Calculated work function, density of states near the Fermi level and surface energy of films that contain cobalt

The table below lists the work function, density of states near the Fermi level and surface energy of 17 films that contain cobalt, all calculated with PBE in Quantum ESPRESSO 7.5.

```
crystal,crystal structure,film,work function (eV),DOS within 0.2 eV of the Fermi level (states/eV per atom),surface energy (J/m²)
Al6Co2CuIr3(10-10),P-3m1,10.9 Å,4.545,0.45,2.0
ZrCoP2(100),P4/nmm,3.6 Å,4.455,0.47,1.5
Co2SeC(100),Pmn2_1,8.3 Å,5.127,0.52,0.4
CoPdSi2(010),P2_1/m,4.9 Å,4.728,0.55,1.7
CoPtO2(11-20),R-3m,7.1 Å,4.606,0.56,1.5
CoGe2(10-10),CdI2 type,13.1 Å,4.305,0.60,0.5
CoGe(110),CsCl type,10.4 Å,4.600,0.61,0.6
Al4CoRu(11-20),R-3m,8.1 Å,4.431,0.62,1.5
Co2MoB4(001),Immm,6.2 Å,5.055,0.64,2.4
Co2SiGe(100),C2/m,11.6 Å,4.467,0.67,1.7
CoNiSiGe(110),Pmm2,6.8 Å,4.676,0.68,1.0
Co3NiSi4(100),P2_1,8.9 Å,4.791,0.76,2.2
TiTaCoRu(110),P4mm,8.7 Å,4.445,0.85,2.1
FeCoNi(001),P2/m,6.1 Å,4.989,1.09,2.4
FeCo2(0001),CdI2 type,6.2 Å,4.896,1.12,2.2
Co4Ir(001),C2/m,10.7 Å,4.416,1.30,2.6
Ta2NbCo9(0001),P-3m1,6.3 Å,4.936,1.75,2.8
```

Of the crystals in the table, Ta2NbCo9(0001) has the highest density of states near the Fermi level, at 1.75 states/eV per atom, and Al6Co2CuIr3(10-10) has the lowest, at 0.45 states/eV per atom. In most cases, a crystal whose density of states near the Fermi level is higher also has a higher surface energy. Not every pair follows this. The surface energy of CoGe(110) (0.6 J/m²) is lower than that of Al6Co2CuIr3(10-10) (2.0 J/m²), even though CoGe(110) has a higher density of states near the Fermi level, 0.61 states/eV per atom against 0.45 states/eV per atom. The same thing happens with CoNiSiGe(110) and CoPdSi2(010). Although CoNiSiGe(110) has a higher density of states near the Fermi level than CoPdSi2(010) (0.68 states/eV per atom versus 0.55 states/eV per atom), its surface energy is lower (1.0 J/m² versus 1.7 J/m²).